# Calculated values for crystals that contain silicon, band gap and effective hole mass

Using PBEsol in GPAW with local orbitals, we computed the band gap and effective hole mass of 15 crystals that contain silicon. The table summarizes what came out. Structural relaxation was done separately, with r2SCAN, ahead of the calculations reported here. Calculations of this kind do not tell us whether all of these crystals can be made, and some of them exist only on paper.

| crystal | structure | band gap (eV) | hole mass (mₑ) |
|---|---|---|---|
| SiGe | C2/c | 0.513 | 0.15 |
| CaAgAuSiS4 | C2 | 0.737 | 0.43 |
| Ti2SiSnO8 | Imm2 | 1.427 | 1.75 |
| Be2SiSnSbAs3 | P1 | 0.312 | 0.15 |
| Be2SiSnAs4 | I-4 | 0.655 | 0.18 |
| Be2SiGeAs3P | P1 | 0.632 | 0.21 |
| Be2SiGeAs2P2 | P1 | 0.674 | 0.27 |
| Zr2SiSnO8 | Imm2 | 2.229 | 1.78 |
| Si3SnSe7S | P1 | 1.849 | 1.15 |
| Be2SiGeAsP3 | P1 | 0.733 | 0.26 |
| Be2SiGeP4 | I-4 | 0.839 | 0.27 |
| Hf2SiSnO8 | Imm2 | 2.358 | 1.77 |
| Be2SiGeAs4 | I-4 | 0.600 | 0.19 |
| Si2SnCO8 | C2 | 2.962 | 3.15 |
| Si2GeSnO8 | C2 | 3.419 | 3.11 |

Do not expect a simple group trend in Ti2SiSnO8 1.75 mₑ, Zr2SiSnO8 1.78 mₑ, Hf2SiSnO8 1.77 mₑ. The effective hole mass does not move consistently in one direction as the element changes. Sorting by effective hole mass and by band gap gives broadly similar orders, since crystals with a larger effective hole mass tend to have a larger band gap.

A counterexample: CaAgAuSiS4 (effective hole mass 0.43 mₑ, band gap 0.737 eV) and Be2SiGeP4 (effective hole mass 0.27 mₑ, band gap 0.839 eV). The effective hole mass of CaAgAuSiS4 is larger, yet its band gap is smaller. Averaged over the 5 crystals that contain oxygen, the effective hole mass is 2.31 mₑ, compared with 0.33 mₑ for the remaining crystals.